# Point defects in crystals that contain indium compared by maximum gap near the Fermi level and maximum atomic spin moment

None of the values in this table are measured. The maximum gap near the Fermi level and maximum atomic spin moment of these 7 point defects in crystals that contain indium come from r2SCAN calculations carried out in the unnamed code.

```json
[
  {"crystal": "AlGaIn2As2P2", "crystal structure": "Fmm2", "defect": "Fe-doped, cell of 32 atoms", "max. gap near the Fermi level (eV)": 0.3, "max. spin moment of an atom (μB)": 3.502},
  {"crystal": "GaInCu2O4", "crystal structure": "Pmma", "defect": "Cu vacancy (site 2 of 2), cell of 31 atoms", "max. gap near the Fermi level (eV)": 0.9, "max. spin moment of an atom (μB)": 0.170},
  {"crystal": "ScAl2In3N6", "crystal structure": "P31m", "defect": "Hg-doped, cell of 36 atoms", "max. gap near the Fermi level (eV)": 1.1, "max. spin moment of an atom (μB)": 0.206},
  {"crystal": "In2O3", "crystal structure": "R-3c", "defect": "Cu-doped, cell of 30 atoms", "max. gap near the Fermi level (eV)": 1.3, "max. spin moment of an atom (μB)": 0.998},
  {"crystal": "InAg2BiS4", "crystal structure": "Pmn2_1", "defect": "Hg-doped, cell of 32 atoms", "max. gap near the Fermi level (eV)": 1.4, "max. spin moment of an atom (μB)": 0.093},
  {"crystal": "In2Si2O7", "crystal structure": "C2/m", "defect": "C-doped, cell of 44 atoms", "max. gap near the Fermi level (eV)": 1.6, "max. spin moment of an atom (μB)": 0.957},
  {"crystal": "InGaZnO4", "crystal structure": "R3m", "defect": "W-doped, cell of 28 atoms", "max. gap near the Fermi level (eV)": 1.8, "max. spin moment of an atom (μB)": 1.650}
]
```

The maximum gap near the Fermi level runs from 0.3 eV for Fe-doped AlGaIn2As2P2 up to 1.8 eV for W-doped InGaZnO4. The maximum atomic spin moment and the maximum gap near the Fermi level of these crystals do not follow each other in any clear way.